For 7 crystals of space group P-6m2, the formation energy, minimum direct gap and mean nearest-neighbour distance were computed with PBE+D3(BJ) using the unnamed code, and the results are given in the table.

| crystal | formation energy (eV/atom) | minimum direct gap (eV) | mean nearest-neighbour distance (Å) |
|---|---|---|---|
| Ga2SeS | −0.637 | 1.1 | 2.41 |
| YPbPI2 | −0.637 | 1.0 | 3.02 |
| AlB7N8 | −0.837 | 2.7 | 1.51 |
| AlB5N6 | −0.732 | 2.7 | 1.52 |
| GaSe | −0.561 | 0.8 | 2.46 |
| Al2SeS | −0.781 | 2.3 | 2.38 |
| Mo2Se3S | −0.757 | 0.9 | 2.49 |

As a rule, though with some exceptions, the minimum direct gap is smaller for crystals whose formation energy is higher. The tendency does not hold for Ga2SeS and Mo2Se3S: Ga2SeS has the higher formation energy of the two, −0.637 eV/atom against −0.757 eV/atom, but its minimum direct gap, 1.1 eV, is larger than that of Mo2Se3S, 0.9 eV. Of the crystals listed, GaSe has the highest formation energy, at −0.561 eV/atom, and AlB7N8 has the lowest, at −0.837 eV/atom. Averaged over the 3 crystals that contain aluminium, the formation energy is −0.783 eV/atom. The remaining crystals give a mean of −0.648 eV/atom.